Calculated Young's modulus and Poisson's ratio of crystals that contain indium

For 12 crystals that contain indium, the Young's modulus and Poisson's ratio were calculated with PET-OMAD-S using UPET, and the results are collected in the following table.

| crystal | structure | Young's modulus (GPa) | Poisson's ratio |
|---|---|---|---|
| GaIn4BAs6 | Cm | 75.5 | 0.295 |
| AlGaIn2P4 | Cm | 90.6 | 0.291 |
| MgInAg2 | Heusler | 45.0 | 0.401 |
| Lu3InC | Pm-3m | 157.6 | 0.203 |
| In4As3P | Pmm2 | 68.8 | 0.294 |
| SrMg2InGe | I4mm | 66.5 | 0.232 |
| ZnInAsTe | R3m | 60.9 | 0.297 |
| YScIn2N4 | Cm | 246.2 | 0.260 |
| Al3Ga3InSb7 | Cm | 66.0 | 0.271 |
| In2TeS | R-3m | 47.2 | 0.350 |
| InAu2Sn | P-6m2 | 61.4 | 0.380 |
| Y2Sc3Al3InN9 | P31m | 312.7 | 0.240 |

The Young's modulus and the Poisson's ratio tend to move in opposite directions: most crystals with a higher Young's modulus have a lower Poisson's ratio. Not every pair follows this rule. With 75.5 GPa against 66.0 GPa, GaIn4BAs6 has a higher Young's modulus than Al3Ga3InSb7, but its Poisson's ratio is higher: 0.295 compared with 0.271. Little separates ZnInAsTe and InAu2Sn in Young's modulus (60.9 GPa and 61.4 GPa), but their Poisson's ratio clearly differs, at 0.297 and 0.380 respectively.